# Table of computed band gap and effective electron mass for crystals that contain gallium

For 18 crystals that contain gallium, the band gap and effective electron mass given here were obtained from calculations with mBJ, performed in VASP. Prior to these calculations, the structures were relaxed with r2SCAN. The mean atomic mass given in the table is not a result of the calculations. It follows directly from the chemical formula.

```
crystal	mean atomic mass (u)	band gap (eV)	electron mass (mₑ)
AlGa2InO6 (Cm)	37.7	4.03	0.36
AlGa2Sb3 (Cm)	88.6	0.92	0.08
Mg4Ga2Ag2Se3S5 (P1)	53.1	2.97	0.29
Ga2InSb3 (Imm2)	103.3	0.51	0.03
Mg2GaAgS4 (Pmn2_1)	44.3	3.43	0.32
Ga4TeSeS2 (Ama2)	68.7	0.53	0.50
Zn6Al3GaO12 (Cm)	33.4	3.15	0.39
GaInH6N2F6 (Cm)	20.8	7.82	0.70
Al2Ga2PN3 (Pm)	33.3	1.04	0.26
GaIn3Hg2Se8 (C2)	103.4	1.61	0.18
GaBO3 (R-3c)	25.7	6.35	0.55
LuGaO3 (C2/m)	58.5	5.22	0.46
Y2ScGaN4 (R-3m)	43.6	1.52	0.42
GaAsS4 (I-4)	45.5	2.68	1.04
AlGaTeSeS (Cc)	67.1	2.62	0.49
ScAlGa2O6 (Cm)	30.7	5.07	0.48
MgZnGa4O8 (F-43m)	35.5	4.89	0.36
ScGa3O6 (Cm)	35.0	4.89	0.40
```

The largest band gap in the table belongs to GaInH6N2F6, with 7.82 eV. The smallest band gap is that of Ga2InSb3, with 0.51 eV. As a rule, though with some deviations, the crystals whose band gap is larger are those whose mean atomic mass is lower. A counterexample is provided by LuGaO3 and Al2Ga2PN3. With a band gap of 5.22 eV, LuGaO3 exceeds the 1.04 eV of Al2Ga2PN3 in this respect, yet its mean atomic mass is higher: 58.5 u, as opposed to 33.3 u for Al2Ga2PN3. The 7 crystals that contain oxygen have a mean band gap of 4.80 eV, while the remaining crystals have a mean of 2.33 eV.

Computations of this nature leave open whether every one of these crystals can be produced, and a number of them remain theoretical.